Poisson's ratio and volume per atom of crystals of four elements

Here are 9 crystals of four elements. The Poisson's ratio and volume per atom in each row come from SevenNet-l3i5 calculations run in SevenNet.

| crystal | structure | Poisson's ratio | volume per atom (Å³) |
|---|---|---|---|
| YAlIn2O6 | R3 | 0.30 | 12.205 |
| LaTiBiO6 | P312 | 0.34 | 14.743 |
| YSc4AlN6 | C2/m | 0.24 | 11.649 |
| Sc2V2CuIr | P4/mmm | 0.38 | 16.363 |
| TiPbTeO2 | P4mm | 0.36 | 20.069 |
| YScTi2O7 | C2 | 0.35 | 14.229 |
| MnFeCo3Ni3 | P-4m2 | 0.31 | 11.007 |
| CuAuSnBi | P3m1 | 0.40 | 22.831 |
| HfCo2SiGe | Cmcm | 0.38 | 13.934 |

- The Poisson's ratio ranges from 0.24 for YSc4AlN6 up to 0.40 for CuAuSnBi.
- Crystals with a larger volume per atom mostly have a higher Poisson's ratio too.
- HfCo2SiGe and LaTiBiO6 are one counterexample. The volume per atom of LaTiBiO6 (14.743 Å³) is larger than that of HfCo2SiGe (13.934 Å³), but the Poisson's ratio of LaTiBiO6 (0.34) is lower than that of HfCo2SiGe (0.38).
- If we group by whether the crystals contain yttrium, the 3 that do average 0.30 in Poisson's ratio, and the others 0.36.